Calculated mean nearest-neighbour distance and surface energy for films with (001) faces

This table holds the mean nearest-neighbour distance and surface energy of 11 films with (001) faces, calculated with SevenNet-l3i5 in SevenNet.

| crystal | crystal structure | film | mean nearest-neighbour distance (Å) | surface energy (J/m²) |
|---|---|---|---|---|
| SrMoO4(001) | I4_1/a | 6.1 Å | 1.92 | 0.370 |
| TlBr(001) | rock salt | 6.8 Å | 3.13 | 0.046 |
| Ni2SiGe(001) | P2_1/m | 5.7 Å | 2.32 | 1.019 |
| GeO2(001) | rutile | 10.2 Å | 1.86 | 1.871 |
| HfO2(001) | P2_1/c | 13.2 Å | 2.03 | 1.342 |
| NiCu2(001) | I4/mmm | 10.6 Å | 2.50 | 1.461 |
| TiO2(001) | rutile | 7.4 Å | 1.88 | 1.510 |
| CaSe(001) | rock salt | 8.9 Å | 2.94 | 0.353 |
| TiSi2(001) | Fddd | 6.4 Å | 2.56 | 1.635 |
| CrTe(001) | rock salt | 17.2 Å | 2.75 | 0.328 |
| Sn(001) | I4_1/amd | 11.3 Å | 3.05 | 0.245 |

Sorting by mean nearest-neighbour distance roughly reverses the order by surface energy, since larger mean nearest-neighbour distances tend to come with lower surface energies. An exception is TiSi2(001): its mean nearest-neighbour distance is larger than that of SrMoO4(001) (2.56 Å against 1.92 Å), yet its surface energy is higher (1.635 J/m² against 0.370 J/m²). Of all entries, GeO2(001) comes out with the highest surface energy (1.871 J/m²). The lowest surface energy is that of TlBr(001), at 0.046 J/m².